**A table of lead-doped crystals and their distance to the site's neighbours and substitution energy**

Below you will find 11 lead-doped crystals, each with its distance to the site's neighbours and substitution energy. These numbers were calculated, not measured: the method is MACE-MPA-0, and the program is MACE 0.3.16.

```
crystal      crystal structure                             defect  mean distance to neighbours (Å)  substitution energy (eV)
AgSbTe2                   R-3m         Pb-doped, cell of 28 atoms                            3.182                      -0.2
NaSn2                     C2/m         Pb-doped, cell of 24 atoms                            3.050                       0.3
AlBiO3                     R3c         Pb-doped, cell of 40 atoms                            2.559                       0.7
Hf3Sb                 P6_3/mmc         Pb-doped, cell of 24 atoms                            3.146                       1.0
GaInSeS                      –  Pb-doped, sheet, cell of 36 atoms                            2.671                       1.1
Ga2In3As2P3                R3m         Pb-doped, cell of 30 atoms                            2.713                       1.2
Ga4Se3S                      –  Pb-doped, sheet, cell of 32 atoms                            2.735                       1.3
TaInSi2O8                I-4m2         Pb-doped, cell of 48 atoms                            2.330                       2.4
Ca4GeN4                 P2_1/c         Pb-doped, cell of 36 atoms                            2.192                       3.2
CaAlF5                    C2/c         Pb-doped, cell of 28 atoms                            2.280                       6.8
AlN                  rock salt         Pb-doped, cell of 54 atoms                            2.175                       8.6
```

Crystals with a larger distance to the site's neighbours mostly have a lower substitution energy. Here is one case that does not fit: the distance to the site's neighbours is 2.735 Å for Pb-doped Ga4Se3S and 2.559 Å for Pb-doped AlBiO3, while the substitution energy is 1.3 eV for Pb-doped Ga4Se3S and 0.7 eV for Pb-doped AlBiO3, so Pb-doped Ga4Se3S has the higher substitution energy of the two. The crystals that contain aluminium, 3 in all, have a mean distance to the site's neighbours of 2.338 Å, while the other crystals have a mean of 2.752 Å. All defects here are neutral, and their energies are for atoms exchanged with the pure elements.